## Table of volume per atom, maximum zone-centre phonon frequency without LO shift and formation energy for crystals that contain nitrogen

Calculated volume per atom, maximum zone-centre phonon frequency without LO shift and formation energy for 7 crystals that contain nitrogen. Method MACE-MPA-0, program MACE 0.3.16.

```
crystal    structure  volume per atom (Å³)  max. phonon at Γ, no LO shift (cm⁻¹)  formation energy (eV/atom)
BaCo2CN         Fmmm                 17.12                                682.61                      −0.102
Hf3NbN2         Amm2                 15.09                                532.06                      −1.205
Y3GaN4          R-3m                 13.46                                544.99                      −1.251
InAlN2         P-6m2                 12.99                                626.83                      −0.330
Zr2NbCN2          Pm                 12.87                                589.19                      −0.929
Zr3Mo3CN5       P3m1                 11.44                                493.50                      −0.867
TaN        rock salt                 11.00                                266.20                      −0.904
```

In most rows a higher maximum zone-centre phonon frequency without LO shift goes with a larger volume per atom. InAlN2 vs Hf3NbN2: the maximum zone-centre phonon frequency without LO shift of InAlN2 is higher (626.83 cm⁻¹ vs 532.06 cm⁻¹), its volume per atom smaller (12.99 Å³ vs 15.09 Å³). Contrary to the trend. The highest maximum zone-centre phonon frequency without LO shift belongs to BaCo2CN (682.61 cm⁻¹) and the lowest to TaN (266.20 cm⁻¹).